Calculated static permittivity, minimum direct gap and electronic permittivity for crystals of two elements

Below are 17 crystals of two elements. For each, the static permittivity, minimum direct gap and electronic permittivity were calculated with r2SCAN, using the unnamed plane-wave code.

| crystal | structure | static relative permittivity | minimum direct gap (eV) | electronic relative permittivity |
|---|---|---|---|---|
| CaF2 | P-62m | 11.99 | 7.9 | 2.351 |
| SiO2 | P3_221 | 4.47 | 6.9 | 2.383 |
| MgO | wurtzite | 5.76 | 4.2 | 2.820 |
| MgO2 | Pa-3 | 6.27 | 4.8 | 2.849 |
| LiC | Immm | 6.10 | 4.0 | 3.138 |
| AcCl3 | P6_3/m | 7.91 | 5.7 | 3.202 |
| GeO2 | rutile | 12.86 | 2.5 | 4.008 |
| BaO | NiAs type | 23.40 | 2.9 | 4.178 |
| Lu2O3 | P-3m1 | 19.65 | 4.5 | 4.227 |
| BaSe | rock salt | 12.29 | 2.6 | 4.752 |
| Ge3N4 | P31c | 9.17 | 2.8 | 4.784 |
| Ge3N4 | I-43d | 11.13 | 2.4 | 5.310 |
| ZnS | R3m | 8.47 | 2.7 | 5.411 |
| ZnS | P3m1 | 8.50 | 2.7 | 5.423 |
| AlSe | Pnnm | 8.67 | 1.9 | 6.021 |
| GeC | R3m | 10.55 | 3.6 | 7.583 |
| GaN | NiAs type | 48.68 | 2.3 | 7.795 |

The minimum direct gap and the electronic permittivity tend to move in opposite directions. Where the minimum direct gap is larger, the electronic permittivity is mostly lower. GeC is an exception. Its minimum direct gap is larger than that of GeO2 (3.6 eV against 2.5 eV). Yet its electronic permittivity, 7.583, is higher than that of GeO2, 4.008. At the top of the range lies CaF2, with a minimum direct gap of 7.9 eV. At the bottom lies AlSe, with 1.9 eV. Consider the 3 crystals that contain nitrogen. Their mean minimum direct gap is 2.5 eV. The remaining crystals average 4.1 eV.